Here are the lattice parameter a and effective electron mass I got for 19 crystals with the cubic perovskite structure. All values were calculated in GPAW with PBE.

| crystal | a (Å) | electron mass (mₑ) |
|---|---|---|
| SrTiO3 | 3.94 | 0.586 |
| MgAgF3 | 3.99 | 0.450 |
| BaTiO3 | 4.03 | 0.603 |
| KMgF3 | 4.05 | 0.517 |
| KNiF3 | 4.06 | 2.214 |
| SnPbO3 | 4.11 | 0.234 |
| KZnF3 | 4.12 | 0.447 |
| CaZrO3 | 4.13 | 0.526 |
| RbMgF3 | 4.13 | 0.478 |
| HfSnO3 | 4.15 | 0.255 |
| BaSnO3 | 4.18 | 0.134 |
| PbZrO3 | 4.18 | 0.276 |
| MnTlF3 | 4.30 | 0.505 |
| RbSnF3 | 4.73 | 0.398 |
| CsPbCl3 | 5.72 | 0.284 |
| CsSnBr3 | 5.88 | 0.131 |
| RbPbBr3 | 5.97 | 0.218 |
| NaPbI3 | 6.35 | 0.169 |
| CsPbI3 | 6.41 | 0.177 |

KNiF3 had the largest effective electron mass in the table (2.214 mₑ), and CsSnBr3 had the smallest effective electron mass (0.131 mₑ). Crystals with a larger effective electron mass mostly had a smaller lattice parameter a. This did not hold for MnTlF3 compared with SnPbO3. With a larger effective electron mass of 0.505 mₑ against 0.234 mₑ, MnTlF3 still had a larger lattice parameter a, 4.30 Å against 4.11 Å. CaZrO3 and MgAgF3 broke the trend as well: CaZrO3 had the larger effective electron mass (0.526 mₑ against 0.450 mₑ), yet its lattice parameter a was larger than that of MgAgF3 (4.13 Å against 3.99 Å). Averaged over the 3 crystals that contain potassium, the effective electron mass was 1.059 mₑ. For the others the mean was 0.339 mₑ.